Worked example: maximum gap near the Fermi level, change in volume per atom and distance to the site's neighbours of point defects in crystals that contain niobium

The values in the table are not measured but calculated: maximum gap near the Fermi level, change in volume per atom and distance to the site's neighbours for 11 point defects in crystals that contain niobium, obtained with PBEsol in Quantum ESPRESSO.

| crystal | crystal structure | defect | max. gap near the Fermi level (eV) | change in volume (%) | mean distance to neighbours (Å) |
|---|---|---|---|---|---|
| TaNbV2O10 | P4 | 10% N | 0.792 | 0.606 | 1.758 |
| Ta2NbVO10 | Pm | 10% N | 1.053 | 0.097 | 1.863 |
| LiNbZnO4 | P4_322 | W-doped, cell of 28 atoms | 2.736 | 0.072 | 1.961 |
| MgNb2O6 | P-42_1m | Ir-doped, cell of 36 atoms | 0.939 | -0.657 | 1.965 |
| KNbO3 | R3m | Hf-doped, cell of 35 atoms | 2.072 | 0.959 | 2.073 |
| Li2TaNbO6 | R3 | Mg-doped, cell of 40 atoms | 3.294 | 1.002 | 2.112 |
| LiNbO2 | P6_3/mmc | F-doped, cell of 32 atoms | 0.465 | 0.975 | 2.210 |
| K2TaNbO6 | P4/mmm | Cl-doped, cell of 30 atoms | 1.659 | 3.948 | 2.417 |
| LiNbO3 | R-3 | Pb-doped, cell of 40 atoms | 2.486 | 5.804 | 2.418 |
| SrLi2Nb2O7 | Cmcm | Cl-doped, cell of 24 atoms | 2.151 | 6.024 | 2.481 |
| LaYNb2O8 | C2 | 12.5% P | 0.839 | 12.143 | 2.506 |

The maximum gap near the Fermi level ranges from 0.465 eV for F-doped LiNbO2 up to 3.294 eV for Mg-doped Li2TaNbO6. Knowing the distance to the site's neighbours of a crystal here tells us little about its maximum gap near the Fermi level.